Table of minimum direct gaps, crystals of space group Pm

For 13 crystals of space group Pm I calculated minimum direct gaps with SCAN. The runs were done in VASP, and the results are in the table. The structures had been relaxed with PBE beforehand. Unlike the other columns, mean atomic mass follows from the formula and was not calculated.

```
crystal       minimum direct gap (eV)  mean atomic mass (u)
LaLu2YO6                        3.989                    67
ZrHfTi2S8                       0.913                    52
Si7SnC8                         1.889                    26
LaLu2BiO6                       3.511                    79
Al5GaSb4AsP                     0.698                    66
TaVO5                           1.572                    45
Ta3NbO10                        3.132                    57
KNaTe2H2                        2.659                    53
BeCd2HgTe4                      0.716                   118
ZrHfTi2O8                       3.268                    41
Sc3AlN4                         2.055                    27
Al2In2CdHgO8                    0.820                    52
LaYSc2O6                        3.899                    41
```

Knowing the minimum direct gap of a crystal here tells you little about its mean atomic mass. The largest minimum direct gap in the table belongs to LaLu2YO6 (3.989 eV), the smallest to Al5GaSb4AsP (0.698 eV).